### Elastic constant C13, shear modulus and mean nearest-neighbour distance in crystals of four elements

The table holds the elastic constant C13, shear modulus and mean nearest-neighbour distance of 11 crystals of four elements. All values are my own calculations with PET-OMat-S, run in UPET.

```json
[
  {"crystal": "Ga4InSb4As", "structure": "R3m", "C13 (GPa)": 21.80, "shear modulus (GPa)": 24.91, "mean nearest-neighbour distance (Å)": 2.6747},
  {"crystal": "Al2In4Sb3As3", "structure": "P3m1", "C13 (GPa)": 24.14, "shear modulus (GPa)": 23.87, "mean nearest-neighbour distance (Å)": 2.6645},
  {"crystal": "Ga2In3As3P2", "structure": "R3m", "C13 (GPa)": 29.26, "shear modulus (GPa)": 29.65, "mean nearest-neighbour distance (Å)": 2.5299},
  {"crystal": "Mg2ZnCdSe4", "structure": "P3m1", "C13 (GPa)": 30.74, "shear modulus (GPa)": 17.34, "mean nearest-neighbour distance (Å)": 2.5680},
  {"crystal": "LiGd2ZnIn2", "structure": "P-6m2", "C13 (GPa)": 32.28, "shear modulus (GPa)": 26.34, "mean nearest-neighbour distance (Å)": 2.9624},
  {"crystal": "MnAl9CdMo", "structure": "P-6m2", "C13 (GPa)": 52.08, "shear modulus (GPa)": 10.71, "mean nearest-neighbour distance (Å)": 2.6387},
  {"crystal": "Y2Pd2BiSb", "structure": "R3m", "C13 (GPa)": 52.24, "shear modulus (GPa)": 41.31, "mean nearest-neighbour distance (Å)": 2.8558},
  {"crystal": "Zr2NiRuSi2", "structure": "R-3m", "C13 (GPa)": 107.61, "shear modulus (GPa)": 42.57, "mean nearest-neighbour distance (Å)": 2.5183},
  {"crystal": "NbCrW2P2", "structure": "P4mm", "C13 (GPa)": 115.25, "shear modulus (GPa)": 120.67, "mean nearest-neighbour distance (Å)": 2.5356},
  {"crystal": "CoIrRuSi6", "structure": "P3m1", "C13 (GPa)": 157.38, "shear modulus (GPa)": 41.22, "mean nearest-neighbour distance (Å)": 2.3767},
  {"crystal": "Ta3VCrC5", "structure": "R3m", "C13 (GPa)": 171.20, "shear modulus (GPa)": 169.45, "mean nearest-neighbour distance (Å)": 2.1638}
]
```

- Ta3VCrC5 has the highest shear modulus in the table, 169.45 GPa, and MnAl9CdMo the lowest, 10.71 GPa.
- Where the shear modulus is higher, the elastic constant C13 tends to be higher too, with some exceptions.
- An exception I find is Ga4InSb4As, whose shear modulus (24.91 GPa) is higher than that of MnAl9CdMo (10.71 GPa) while its elastic constant C13 (21.80 GPa) is lower than that of MnAl9CdMo (52.08 GPa).